## Volume per atom, density and net spin moment per atom calculated for crystals that contain neodymium

For 18 crystals that contain neodymium, the volume per atom, density and net spin moment per atom are given in the following table. The values were obtained from calculations with PBEsol in the unnamed plane-wave code. The mean atomic mass is not calculated in the same way as the other columns. It is obtained from the formula alone.

| crystal | volume per atom (Å³) | density (g/cm³) | mean atomic mass (u) | net moment per atom (μB) |
|---|---|---|---|---|
| NdSm (NiAs type) | 32.24 | 7.59 | 147.3 | 5.29 |
| Li2NdSm (Heusler) | 28.02 | 4.57 | 77.1 | 2.87 |
| CaNdMg4 (F-43m) | 27.36 | 2.85 | 46.9 | 0.67 |
| Nd2TeS2 (P-3m1) | 27.14 | 5.88 | 96.0 | 1.20 |
| Nd2GaAu2Bi (P-6m2) | 24.02 | 11.07 | 160.2 | 1.21 |
| NdSmZn2 (Heusler) | 23.54 | 7.50 | 106.3 | 2.45 |
| LaNd3S4 (Pm-3m) | 23.30 | 6.23 | 87.5 | 1.36 |
| NdS (rock salt) | 22.85 | 6.41 | 88.2 | 1.81 |
| NdCdPd (P-62m) | 22.20 | 9.05 | 121.0 | 1.23 |
| NdGa3 (Cu3Au type) | 19.28 | 7.61 | 88.4 | 0.00 |
| Nd2SeO2 (P-3m1) | 18.39 | 7.22 | 79.9 | 1.20 |
| NdFeAsO (P4/nmm) | 15.43 | 7.83 | 72.8 | 0.71 |
| NdBC (I4mm) | 15.30 | 6.05 | 55.7 | 0.95 |
| Nd2PtO4 (Fmmm) | 14.19 | 9.16 | 78.2 | 0.00 |
| Nd2MnO4 (Fmmm) | 12.59 | 7.68 | 58.2 | 0.00 |
| Nd2NiO4 (Fmmm) | 12.23 | 7.98 | 58.7 | 0.00 |
| Nd2AlFeO6 (Fm-3m) | 10.32 | 7.52 | 46.7 | 0.75 |
| NdB6 (Pm-3m) | 9.93 | 4.99 | 29.9 | 0.49 |

In general, the volume per atom tends to be larger where the net spin moment per atom is larger. This is a tendency, not a strict rule. An exception to this tendency is formed by NdCdPd and CaNdMg4. The net spin moment per atom of NdCdPd is larger (1.23 μB against 0.67 μB), yet its volume per atom (22.20 Å³) is smaller than that of CaNdMg4 (27.36 Å³). The 3 crystals that contain samarium have a mean net spin moment per atom of 3.54 μB. For the others, a mean of 0.77 μB is found.